### Calculated outward shift of the neighbours and maximum atomic spin moment for point defects in crystals that contain tantalum

This table holds the outward shift of the neighbours and maximum atomic spin moment of 7 point defects in crystals that contain tantalum, calculated with LDA in VASP 6.6.1.

```
crystal    crystal structure                                            defect  mean outward shift of neighbours (Å)  max. spin moment of an atom (μB)
Li2TaSbO6                 R3        Li vacancy (site 1 of 2), cell of 39 atoms                                 0.112                               0.1
LaTaO4                Cmc2_1                      La vacancy, cell of 23 atoms                                 0.101                               0.4
LaYTa2O8                  C2  Y-on-Ta antisite (site 2 of 2), cell of 24 atoms                                 0.261                               0.4
TaCo3CuW                 R3m               Co-on-Ta antisite, cell of 24 atoms                                -0.049                               0.7
Li2TaNbO6                 R3                      Nb vacancy, cell of 39 atoms                                 0.259                               0.8
TaAlSi2O8              I-4m2        Si vacancy (site 2 of 2), cell of 23 atoms                                -0.291                               0.8
YScTa2O8                  P2        Ta vacancy (site 2 of 2), cell of 23 atoms                                 0.322                               0.9
```

The Ta vacancy in YScTa2O8 has the largest outward shift of the neighbours in the table, 0.322 Å, and the Si vacancy in TaAlSi2O8 has the smallest outward shift of the neighbours, -0.291 Å. In this set, knowing the maximum atomic spin moment of a crystal tells me little about its outward shift of the neighbours.